Sheets that contain tellurium: computed energy above the bulk and band gap

We calculated energy above the bulk and band gap for 6 sheets that contain tellurium with r2SCAN+rVV10 in VASP 6.6.1, and the results are collected in the table below.

```
crystal             form  energy above the bulk (J/m²)  band gap (eV)
ZrSiTe          2 layers                          0.43          0.000
Mo2Te3S         3 layers                          0.38          0.318
MoTe2           3 layers                          0.36          1.013
Ge2Te3          4 layers                          0.34          0.000
Si2Te       single layer                          0.32          0.000
Bi4Sb2Te8S      2 layers                          0.29          0.681
```

Knowing the band gap of a crystal here tells you little about its energy above the bulk.